This table lists the maximum shift of a host atom and defect formation energy of 11 point defects in crystals that contain nickel, as calculated with PET-OMat-S in UPET 0.3.1.

```
crystal      crystal structure                                      defect  max. shift of a host atom (Å)  defect formation energy (eV)
ScNiSb            half-Heusler         Ni-on-Sb antisite, cell of 24 atoms                            0.1                         3.250
Ti2AlNi2P                  R3m  Ti vacancy (4-fold site), cell of 23 atoms                            0.1                         2.977
Ni3S4                    Fd-3m  Ni vacancy (6-fold site), cell of 27 atoms                            0.1                         2.662
Ti2CoNi3Si6               Amm2  Ni vacancy (site 1 of 2), cell of 23 atoms                            0.3                         2.084
Fe2Ni                   I4/mmm                Fe vacancy, cell of 26 atoms                            0.1                         1.740
AlCoNiCu                 I-4m2                Ni vacancy, cell of 31 atoms                            0.1                         1.265
FeNiB2                    Amm2   B vacancy (site 1 of 2), cell of 23 atoms                            0.1                         0.945
NiRhAs                  P4/nmm                Rh vacancy, cell of 23 atoms                            0.2                         0.621
ScNi2              cubic Laves                Sc vacancy, cell of 23 atoms                            0.5                         0.390
Al2Ni                CdI2 type            H interstitial, cell of 28 atoms                            0.1                         0.355
TiAlNi6                 P4/mmm         Ti-on-Al antisite, cell of 32 atoms                            0.0                        -0.067
```

No clear relation between maximum shift of a host atom and defect formation energy can be seen in this table. Neutral defects are assumed throughout, and the energies are for exchange of atoms with the pure elements.